# Computed values for crystals of space group Pmn2_1: density of states near the Fermi level and lattice parameter b

With LDA in CP2K 2026.2, the density of states near the Fermi level and lattice parameter b were calculated for 7 crystals of space group Pmn2_1. The results are listed in the table.

<table>
<tr><th>crystal</th><th>DOS within 0.2 eV of the Fermi level (states/eV per atom)</th><th>b (Å)</th></tr>
<tr><td>CuAg2Sn</td><td>0.2</td><td>4.9545</td></tr>
<tr><td>ZrNiSi2</td><td>0.3</td><td>5.6021</td></tr>
<tr><td>ZrTiSi2</td><td>0.3</td><td>6.6609</td></tr>
<tr><td>ZrTiSn2</td><td>0.4</td><td>7.1340</td></tr>
<tr><td>ZrNiGe2</td><td>0.4</td><td>5.9340</td></tr>
<tr><td>TiAl2Cu</td><td>0.5</td><td>5.2433</td></tr>
<tr><td>CrCS</td><td>0.6</td><td>5.1653</td></tr>
</table>

Of all entries, the density of states near the Fermi level of CrCS is highest (0.6 states/eV per atom). That of CuAg2Sn is lowest (0.2 states/eV per atom). No clear tendency links the lattice parameter b to the density of states near the Fermi level in these data.